### Results: band gap, formation energy, mean nearest-neighbour distance and density for crystals of four elements

The table below lists the band gap, formation energy, mean nearest-neighbour distance and density of 14 crystals of four elements, which I calculated with PBE in VASP.

| crystal | structure | band gap (eV) | formation energy (eV/atom) | mean nearest-neighbour distance (Å) | density (g/cm³) |
|---|---|---|---|---|---|
| CdSnSeS | R3m | 0.16 | −0.45 | 2.848 | 5.84 |
| In2Au4Pd3Sb3 | P3m1 | 0.00 | −0.02 | 2.742 | 9.95 |
| YGeSbS4 | I-4m2 | 0.25 | −0.80 | 2.726 | 4.11 |
| ZrTaSi2Ge2 | C2 | 0.00 | −0.42 | 2.646 | 7.99 |
| TiAl4Co2Mo | Pmm2 | 0.00 | −0.20 | 2.627 | 5.40 |
| Al4AsPSe3 | P-6m2 | 0.00 | −0.27 | 2.519 | 3.75 |
| GaSbAsP | R3m | 0.20 | −0.01 | 2.518 | 4.19 |
| Al3GaAsP3 | Cm | 1.54 | −0.54 | 2.392 | 3.07 |
| EuSnAsN | P3m1 | 0.00 | 0.00 | 2.370 | 6.53 |
| ZrTiMo4N6 | P3m1 | 0.00 | −0.74 | 2.176 | 8.10 |
| NaLaHf2O6 | I-42m | 3.94 | −3.28 | 2.176 | 7.58 |
| BaGaCuF6 | P312 | 0.52 | −2.65 | 2.051 | 4.27 |
| YGa4InN6 | Cm | 1.36 | −0.53 | 2.011 | 5.89 |
| Ba2ZnB6O12 | R-3 | 4.74 | −2.51 | 1.533 | 3.92 |

Sorting by band gap roughly reverses the order by formation energy, since larger band gaps tend to come with lower formation energies. One pair that does not fit is GaSbAsP (band gap 0.20 eV, formation energy −0.01 eV/atom) and ZrTiMo4N6 (band gap 0.00 eV, formation energy −0.74 eV/atom). The band gap of GaSbAsP is larger, and still its formation energy is higher.

PBE usually gives volumes slightly larger than measured, so the densities here are likely slightly too low.